## Calculated maximum atomic spin moment and gap between filled and empty levels for point defects in crystals that contain lithium

Below are maximum atomic spin moment and gap between filled and empty levels for 12 point defects in crystals that contain lithium. The values come from mBJ calculations run in VASP. All crystals were relaxed with PBE first.

<table>
<tr><th>crystal</th><th>crystal structure</th><th>defect</th><th>max. spin moment of an atom (μB)</th><th>gap between filled and empty levels (eV)</th></tr>
<tr><td>LiSn2BiO6</td><td>R3</td><td>Pb-doped, cell of 40 atoms</td><td>0.183</td><td>0.64</td></tr>
<tr><td>LiP5</td><td>Pna2_1</td><td>Ge-doped, cell of 24 atoms</td><td>0.309</td><td>0.77</td></tr>
<tr><td>Li2TaNbO6</td><td>R3</td><td>F interstitial, cell of 41 atoms</td><td>0.181</td><td>0.00</td></tr>
<tr><td>Na2LiGaAs2</td><td>Cmce</td><td>Sn-doped, cell of 24 atoms</td><td>0.426</td><td>0.45</td></tr>
<tr><td>Li4AgCl5</td><td>R-3m</td><td>Hg-doped, cell of 30 atoms</td><td>0.419</td><td>0.05</td></tr>
<tr><td>LiO</td><td>P6_3/mmc</td><td>Li vacancy (site 2 of 2), cell of 31 atoms</td><td>0.174</td><td>0.00</td></tr>
<tr><td>LiAlW2O8</td><td>P2</td><td>Al interstitial, cell of 25 atoms</td><td>0.460</td><td>0.62</td></tr>
<tr><td>Li2CdSnS4</td><td>Pmn2_1</td><td>Cl-doped, cell of 32 atoms</td><td>0.310</td><td>0.97</td></tr>
<tr><td>LiC</td><td>Immm</td><td>Ga-doped, −1.5% biaxial strain in the (100) plane, cell of 32 atoms</td><td>0.156</td><td>0.45</td></tr>
<tr><td>LiSiNO</td><td>Pca2_1</td><td>Cd-doped, cell of 32 atoms</td><td>0.296</td><td>0.71</td></tr>
<tr><td>LiSi2N3</td><td>Cmc2_1</td><td>Sb-doped, cell of 36 atoms</td><td>0.292</td><td>1.21</td></tr>
<tr><td>Li2ZrTeO6</td><td>R3</td><td>Nb-doped, cell of 40 atoms</td><td>0.305</td><td>0.00</td></tr>
</table>

In this table, maximum atomic spin moment and gap between filled and empty levels show no clear relation. Similar maximum atomic spin moment does not mean similar gap between filled and empty levels. For Pb-doped LiSn2BiO6 and the F interstitial in Li2TaNbO6, the maximum atomic spin moment is 0.183 μB and 0.181 μB, the gap between filled and empty levels 0.64 eV and 0.00 eV.